## Calculated elastic constant C11, elastic constant C33 and elastic constant C44 of crystals of three elements

Listed below are 15 crystals of three elements together with their elastic constant C11, elastic constant C33 and elastic constant C44, as calculated in MACE at the MACE-MPA-0 level.

| crystal | structure | C11 (GPa) | C33 (GPa) | C44 (GPa) |
|---|---|---|---|---|
| BaAuBi | P6_3/mmc | 71.5 | 45 | 19.71 |
| LiGaTe2 | R3m | 41.8 | 49 | 9.59 |
| MgHg3S4 | P3m1 | 70.7 | 78 | 12.05 |
| Cd4HgS5 | R3m | 77.1 | 81 | 12.42 |
| Pb2SO | R-3m | 84.4 | 92 | 19.92 |
| Y2ZnRh | P4/mmm | 125.5 | 111 | 32.15 |
| MnPtTe2 | P-3m1 | 70.4 | 115 | 6.08 |
| ScGaO3 | R-3c | 282.3 | 149 | 62.90 |
| LaAl3Ag2 | P6/mmm | 127.8 | 170 | 49.35 |
| Ni2GeP | P-6m2 | 168.4 | 215 | 74.37 |
| MgRuO3 | R3c | 275.1 | 221 | 80.39 |
| Hf2Al3Rh | R-3m | 233.8 | 242 | 88.37 |
| Hf2Mo3N5 | I4/mmm | 443.5 | 471 | 56.88 |
| ZrMoN2 | P4/mmm | 395.7 | 553 | 57.44 |
| MgP2O6 | P4_2/mnm | 328.5 | 601 | 165.25 |

As a general trend, a crystal with a higher elastic constant C33 tends to have a higher elastic constant C11 too. The trend does not hold for MnPtTe2 and Cd4HgS5. Although the elastic constant C33 of MnPtTe2 is higher (115 GPa against 81 GPa), its elastic constant C11 of 70.4 GPa is lower than the 77.1 GPa of Cd4HgS5.

Compare also Ni2GeP with ScGaO3. Of the two, Ni2GeP has the higher elastic constant C33, 215 GPa as opposed to 149 GPa, and yet the lower elastic constant C11, 168.4 GPa as opposed to 282.3 GPa. Averaged over the 3 crystals that contain sulfur, the elastic constant C33 is 84 GPa. For the remaining crystals it is 245 GPa.